## Effective electron mass and minimum direct gap for a set of crystals that contain tellurium

Table 1 lists the effective electron mass and minimum direct gap of 18 crystals that contain tellurium, calculated at the LDA level with GPAW. All calculations were performed on structures relaxed beforehand with PBEsol. From the formula alone, the mean atomic mass is fixed, so it is not a computed result.

| crystal | mean atomic mass (u) | electron mass (mₑ) | minimum direct gap (eV) |
|---|---|---|---|
| Mg2Zn2Te3Se (Pm) | 80.14 | 0.10 | 0.648 |
| MgTe2 (Pa-3) | 93.17 | 0.39 | 0.954 |
| Zn3CdTe4 (P-43m) | 102.37 | 0.07 | 0.878 |
| Mg3Te2S (I-4m2) | 60.03 | 0.20 | 1.942 |
| RbTe (Pbam) | 106.53 | 0.70 | 0.890 |
| MgZnCdTe3 (P6_3mc) | 97.48 | 0.09 | 0.859 |
| Mg2ZnCdTe4 (Pm) | 92.10 | 0.10 | 1.119 |
| KPTeH2O3 (Cm) | 30.96 | 0.55 | 2.893 |
| Ga2TeS2 (I4_1md) | 66.23 | 0.36 | 2.054 |
| KLiHgTe2 (I-4m2) | 100.37 | 0.07 | 0.434 |
| Zn3CdTe4 (P3m1) | 102.37 | 0.07 | 0.756 |
| CsPTeH2O3 (Cm) | 42.69 | 0.62 | 2.555 |
| Li2Ga2TeO3 (C2) | 41.12 | 0.36 | 1.840 |
| RbLuTe2 (R-3m) | 128.91 | 0.42 | 1.882 |
| BeTeO4 (I-4) | 33.43 | 0.62 | 3.005 |
| Zn3Te2S (I-4m2) | 80.57 | 0.09 | 0.918 |
| Mg3CdTe4 (Cm) | 86.97 | 0.14 | 1.650 |
| Al6TeO12 (R-3) | 25.34 | 0.57 | 3.365 |

Al6TeO12 shows the largest minimum direct gap in the set, 3.365 eV, and KLiHgTe2 the smallest, 0.434 eV. Across the table, effective electron mass and minimum direct gap broadly rise together. For RbTe and Ga2TeS2, the trend does not hold: the effective electron mass is 0.70 mₑ for RbTe and 0.36 mₑ for Ga2TeS2, whereas the minimum direct gap is 0.890 eV and 2.054 eV, respectively, so the minimum direct gap of RbTe is smaller. Separating the 5 crystals that contain oxygen from the rest gives mean minimum direct gaps of 2.732 eV and 1.153 eV, respectively.